**Computed values of maximum gap near the Fermi level and distance to the site's neighbours for zirconium-doped crystals**

For each of 11 zirconium-doped crystals, we calculated the maximum gap near the Fermi level and distance to the site's neighbours with PBE, using VASP 6.6.1, and the results are collected in the table below.

| crystal | crystal structure | defect | max. gap near the Fermi level (eV) | mean distance to neighbours (Å) |
|---|---|---|---|---|
| HfO2 | P4_2/nmc | Zr-doped, cell of 24 atoms | 4.5 | 2.0815 |
| AlGaO3 | R32 | Zr-doped, cell of 40 atoms | 3.4 | 2.1040 |
| CaSc2SnO6 | R3 | Zr-doped, cell of 40 atoms | 3.0 | 2.1335 |
| Cs2GeCl6 | Fm-3m | Zr-doped, cell of 36 atoms | 2.4 | 2.4860 |
| TiSiO4 | Pnc2 | Zr-doped, cell of 24 atoms | 2.3 | 2.0914 |
| CeO2 | fluorite | Zr-doped, cell of 24 atoms | 1.8 | 2.2710 |
| AlIn3O6 | R3 | Zr-doped, cell of 40 atoms | 1.5 | 2.1128 |
| Y3Sc2In3N8 | Pm | Zr-doped, cell of 32 atoms | 1.1 | 2.1347 |
| Ti2Pt2SiGe | R3m | Zr-doped, −0.8% biaxial strain in the (0001) plane, cell of 24 atoms | 0.8 | 2.8559 |
| ScAlSb2 | R3m | Zr-doped, cell of 28 atoms | 0.8 | 2.8250 |
| TaNbN2 | Imm2 | Zr-doped, cell of 36 atoms | 0.4 | 2.2798 |

Of all the crystals in the table, Zr-doped HfO2 has the largest maximum gap near the Fermi level, at 4.5 eV, and Zr-doped TaNbN2 the smallest maximum gap near the Fermi level, at 0.4 eV. As a rule, though not without exceptions, the crystals whose distance to the site's neighbours is larger have a smaller maximum gap near the Fermi level. Zr-doped Cs2GeCl6 and Zr-doped AlIn3O6 are an example that does not fit. Although the distance to the site's neighbours of Zr-doped Cs2GeCl6 is larger (2.4860 Å, versus 2.1128 Å for Zr-doped AlIn3O6), its maximum gap near the Fermi level is larger (2.4 eV, versus 1.5 eV). Averaged over the 6 crystals that contain oxygen, the maximum gap near the Fermi level is 2.8 eV. For the remaining crystals the average is 1.1 eV.